### Calculated density of states near the Fermi level and net spin moment per atom for films that contain platinum

I ran r2SCAN calculations in VASP 6.6.1 for 11 films that contain platinum, and the table collects their density of states near the Fermi level and net spin moment per atom. The crystal structures were relaxed with PBE before these calculations.

```
crystal           crystal structure                     film  DOS within 0.2 eV of the Fermi level (states/eV per atom)  net moment per atom (μB)
CoNiPt2(110)                   Pmmm                    4.4 Å                                                      1.047                       1.0
MnPtSb(110)            half-Heusler                   11.0 Å                                                      0.415                       1.4
Co3Ni2PtIr2(100)                  –  10 Å, Pt at the surface                                                      0.932                       1.2
VPt3(111)                Cu3Au type                    6.8 Å                                                      1.135                       0.3
Fe3Pt(111)               Cu3Au type                    4.3 Å                                                      0.872                       2.5
Al2CoPt(110)                 P4/mmm                    6.4 Å                                                      0.388                       0.2
FeNi2Pt(110)                   Pmmm                    4.2 Å                                                      0.780                       1.3
Fe3Co2Pt(110)                P4/mmm                    7.8 Å                                                      0.609                       2.2
Fe2Ni2Pt(100)                     –   7 Å, Pt at the surface                                                      0.823                       1.6
MnFeCoPt(110)                  P4mm                    8.2 Å                                                      0.468                       2.3
Al2CoPtRu2(110)                P4mm                    6.2 Å                                                      0.610                       0.6
```

I looked for a link between net spin moment per atom and density of states near the Fermi level here and did not find a clear one. Mean density of states near the Fermi level: 0.895 states/eV per atom for the 4 crystals that contain nickel, 0.642 states/eV per atom for all others. Density of states near the Fermi level ranges from 0.388 states/eV per atom for Al2CoPt(110) up to 1.135 states/eV per atom for VPt3(111).